Crystals of space group R3 that contain antimony: band gap and lattice parameter a

The table lists the band gap and lattice parameter a of 8 crystals of space group R3 that contain antimony, calculated with PBE in SIESTA.

\begin{tabular}{lrr}
\hline
crystal & band gap (eV) & a (Å) \\
\hline
PtBiSb & 0.00 & 9.52 \\
PdPt3BiSb7 & 0.00 & 9.44 \\
PdPt3Bi7Sb & 0.00 & 9.60 \\
AlGa5Sb3P3 & 0.00 & 7.21 \\
MgTiSb2S6 & 0.77 & 6.73 \\
TiZnSb2S6 & 0.80 & 6.70 \\
TiCdSb2S6 & 0.82 & 6.80 \\
CaTiSb2S6 & 0.86 & 6.85 \\
\hline
\end{tabular}

- PdPt3Bi7Sb has the largest lattice parameter a in the table (9.60 Å), and TiZnSb2S6 has the smallest lattice parameter a (6.70 Å).
- A larger lattice parameter a is mostly accompanied by a smaller band gap.
- Compared with MgTiSb2S6, CaTiSb2S6 has a larger lattice parameter a (6.85 Å against 6.73 Å), while its band gap is larger (0.86 eV against 0.77 eV).
- The 3 crystals that contain bismuth have a mean lattice parameter a of 9.52 Å, against 6.86 Å for the remainder.